We calculated the work function and density of states near the Fermi level of 9 films with (001) faces with r2SCAN in VASP, and the table summarizes the results. Before these calculations, the structures were relaxed with a different method, PBEsol.

```
crystal        crystal structure                     film  work function (eV)  DOS within 0.2 eV of the Fermi level (states/eV per atom)
Fe2CoNi(001)                Cmcm                    8.1 Å               4.848                                                      0.452
NiSi(001)                  P2_13                    8.9 Å               4.804                                                      0.284
Pd3As4P2(001)                  –    9 Å, P at the surface               4.779                                                      0.260
NiPdSi2(001)                P2_1                    9.3 Å               4.525                                                      0.304
MgAl2Cu(001)                Cmcm                    3.5 Å               4.216                                                      0.763
BaNi2As2(001)               C2/m                    7.8 Å               4.134                                                      0.520
NbCr2B3(001)                   –   9 Å, Nb at the surface               3.697                                                      0.628
NbWMo2(001)                    –  10 Å, Nb at the surface               3.602                                                      0.619
Zr2N(001)                 rutile                    8.2 Å               3.001                                                      0.766
```

Of all the crystals listed, Fe2CoNi(001) has the largest work function, at 4.848 eV. The smallest value belongs to Zr2N(001), at 3.001 eV. The work function and the density of states near the Fermi level tend to move in opposite directions here: a larger work function usually comes with a lower density of states near the Fermi level. Compare Fe2CoNi(001) with Pd3As4P2(001). Although Fe2CoNi(001) has the larger work function (4.848 eV versus 4.779 eV), its density of states near the Fermi level of 0.452 states/eV per atom is higher than the 0.260 states/eV per atom of Pd3As4P2(001). The 4 crystals that contain nickel have a mean work function of 4.578 eV, compared with 3.859 eV for the others.